Crystals that contain selenium: formation energy and band gap

For this table we took 9 crystals that contain selenium and ran PBE calculations in GPAW to get their formation energy and band gap. The mean atomic mass was simply worked out from each formula and was not part of the calculated results.

| crystal | formation energy (eV/atom) | band gap (eV) | mean atomic mass (u) |
|---|---|---|---|
| Ge2SnTe2Se (Imm2) | -0.18 | 0.0 | 99.7 |
| PdTeSe (P2_1/c) | -0.25 | 0.0 | 104.3 |
| Cd4Fe2Te3Se3 (Pm) | -0.26 | 0.0 | 98.4 |
| Na2Pt4Se3S3 (Cm) | -0.59 | 0.9 | 96.6 |
| Cd5SeS4 (R3m) | -0.65 | 0.7 | 76.9 |
| Na3Li2Ag3Se4 (Cm) | -0.67 | 0.4 | 60.2 |
| Nb4BPSe2 (P-3m1) | -0.69 | 0.0 | 71.4 |
| ZnSe (zinc blende) | -0.71 | 1.2 | 72.2 |
| ScCuSeO (Pmm2) | -1.57 | 0.2 | 50.9 |

On the whole, formation energy and mean atomic mass moved together here. Where the formation energy was higher, the mean atomic mass was mostly higher. Na3Li2Ag3Se4 and ZnSe were among the cases that broke the trend. With -0.67 eV/atom, Na3Li2Ag3Se4 had a formation energy that was higher than the -0.71 eV/atom of ZnSe, and still its mean atomic mass of 60.2 u was lower than the 72.2 u of ZnSe. For formation energy, the range ran from -1.57 eV/atom for ScCuSeO up to -0.18 eV/atom for Ge2SnTe2Se.